What follows is a table of 17 crystals of two elements. For each, the shear modulus, elastic constant C44, bulk modulus and mean nearest-neighbour distance come from calculations with SevenNet-0, carried out in SevenNet 0.13.0.

```
crystal             shear modulus (GPa)  C44 (GPa)  bulk modulus (GPa)  mean nearest-neighbour distance (Å)
Li2F (CdI2 type)                  10.68          5                39.5                                 2.07
InGe (zinc blende)                12.31         17                42.3                                 2.70
LaIn (CsCl type)                   5.37         12                45.0                                 3.43
InP (zinc blende)                 31.05         34                58.4                                 2.58
MgAu (CsCl type)                  11.86         29                82.3                                 2.86
Zr3Tl (Pm-3n)                     14.08          6                91.9                                 2.93
Hf6In5 (P6_3/mmc)                 25.58         28                96.2                                 2.99
MnCo3 (Cu3Au type)                60.40         83               112.7                                 2.46
InPd (CsCl type)                  10.59         24               117.4                                 2.87
Ta6In5 (P6_3/mmc)                 30.05         21               123.3                                 2.84
CoGe (P2_13)                      43.84         57               163.1                                 2.36
ThRh3 (Cu3Au type)                39.50         36               167.3                                 2.93
TiNi3 (Cu3Au type)                59.23         70               202.1                                 2.55
NbO2 (rutile)                     68.38         60               221.6                                 2.03
MoP (WC type)                     69.63        103               233.7                                 2.46
Mn4N (Pm-3m)                      61.15         51               245.3                                 2.03
NbW2 (I4/mmm)                     38.63         36               257.6                                 2.75
```

- As a rule of thumb, the bulk modulus follows the shear modulus here. A crystal whose shear modulus is higher mostly has a bulk modulus that is higher.
- One exception is InP. Its shear modulus of 31.05 GPa is higher than the 10.59 GPa of InPd, but its bulk modulus, at 58.4 GPa, is lower than that of InPd, at 117.4 GPa.
- Of the crystals in the table, 6 contain indium. Their mean bulk modulus is 80.4 GPa, against 165.2 GPa for the others.